## Results for crystals that contain bromine: density of states near the Fermi level and maximum atomic spin moment

For 6 crystals that contain bromine, I calculated the density of states near the Fermi level and maximum atomic spin moment with r2SCAN in the unnamed plane-wave code, and the results are in the table below. All structures had been relaxed beforehand with rVV10. As for the mean atomic mass, that is taken from the formula rather than calculated.

```
crystal            DOS within 0.2 eV of the Fermi level (states/eV per atom)  mean atomic mass (u)  max. spin moment of an atom (μB)
ScVBr6 (P-31m)                                                         0.671                 71.92                              1.86
Cd2FeBr5Cl (P3m1)                                                      0.366                 79.52                              3.62
Mg2FeBr5Cl (P3m1)                                                      0.318                 59.94                              3.60
RuPBr (P-6m2)                                                          0.541                 70.65                              3.01
FeNi2Br5Cl (P3m1)                                                      0.353                 67.58                              3.59
TiCrBr2O2 (Pmm2)                                                       0.487                 48.61                              2.64
```

On the whole, the maximum atomic spin moment falls as the density of states near the Fermi level rises in this table. Compare Cd2FeBr5Cl with Mg2FeBr5Cl. The density of states near the Fermi level of Cd2FeBr5Cl is higher (0.366 states/eV per atom against 0.318 states/eV per atom), and still its maximum atomic spin moment of 3.62 μB is larger than that of Mg2FeBr5Cl, which is 3.60 μB. A mean maximum atomic spin moment of 3.60 μB holds for the 3 crystals that contain chlorine, compared with 2.50 μB for the others.